We calculate the minimum direct gaps of 7 crystals that contain hydrogen with WC, using Quantum ESPRESSO, and collect the results in the table below. A relaxation with r2SCAN provides the crystal structures used here. Only the mean atomic mass derives from the formula itself, not from the calculations. These calculations do not establish that every crystal listed can be synthesised. Some are known only as theoretical structures.

```json
[
  {"crystal": "SrAlSnH", "structure": "P3m1", "minimum direct gap (eV)": 1.22, "mean atomic mass (u)": 58.58},
  {"crystal": "SrAlSiH", "structure": "P3m1", "minimum direct gap (eV)": 1.26, "mean atomic mass (u)": 35.92},
  {"crystal": "SrAlGeH", "structure": "P3m1", "minimum direct gap (eV)": 1.30, "mean atomic mass (u)": 47.06},
  {"crystal": "AgHF2", "structure": "R-3m", "minimum direct gap (eV)": 1.53, "mean atomic mass (u)": 36.72},
  {"crystal": "Li4PH", "structure": "I4_1/a", "minimum direct gap (eV)": 1.65, "mean atomic mass (u)": 9.96},
  {"crystal": "K2HBrO", "structure": "P2_1/m", "minimum direct gap (eV)": 3.64, "mean atomic mass (u)": 35.02},
  {"crystal": "NaH", "structure": "rock salt", "minimum direct gap (eV)": 4.57, "mean atomic mass (u)": 12.00}
]
```

The largest minimum direct gap belongs to NaH, with 4.57 eV. At the other end, the minimum direct gap of SrAlSnH is smallest, with 1.22 eV. The mean atomic mass mostly decreases as the minimum direct gap increases: a larger minimum direct gap usually comes with a lower mean atomic mass. SrAlGeH departs from this trend: its minimum direct gap is larger than that of SrAlSiH (1.30 eV against 1.26 eV), yet its mean atomic mass is higher (47.06 u against 35.92 u). The 3 crystals that contain strontium have a mean minimum direct gap of 1.26 eV, and the others one of 2.85 eV. Moving one element down its group gives the series SrAlSiH 1.26 eV, SrAlGeH 1.30 eV, SrAlSnH 1.22 eV, but the minimum direct gap does not change in one direction.